### Calculated distance to the site's neighbours, change in volume per atom and gap between filled and empty levels for point defects in crystals that contain cadmium

The table below lists the distance to the site's neighbours, change in volume per atom and gap between filled and empty levels of 6 point defects in crystals that contain cadmium, calculated with SG4 in VASP 6.6.1.

| crystal | crystal structure | defect | mean distance to neighbours (Å) | change in volume (%) | gap between filled and empty levels (eV) |
|---|---|---|---|---|---|
| CdAs2 | I4_122 | Cu-doped, cell of 24 atoms | 2.44 | -3.338 | 0.000 |
| CdAg2SnSeS3 | Cm | 8.33% Cl | 2.77 | 1.242 | 0.000 |
| CdAg2SnSe2S2 | Fmm2 | As-doped, cell of 32 atoms | 2.56 | 0.378 | 0.000 |
| BeCdGe2P4 | I-4 | Sn-doped, cell of 40 atoms | 2.51 | 1.145 | 0.941 |
| CdCu2SiS4 | Pmn2_1 | Ge-doped, cell of 32 atoms | 2.24 | 0.833 | 0.948 |
| In2CdO4 | spinel | Ga-doped, cell of 56 atoms | 2.04 | -1.204 | 0.959 |

There was a general trend in the table for the distance to the site's neighbours to be smaller when the gap between filled and empty levels was larger. An exception to this was found in Sn-doped BeCdGe2P4 compared with Cu-doped CdAs2: 0.941 eV against 0.000 eV for the gap between filled and empty levels, which is larger for Sn-doped BeCdGe2P4, but 2.51 Å against 2.44 Å for the distance to the site's neighbours, which is larger for Sn-doped BeCdGe2P4.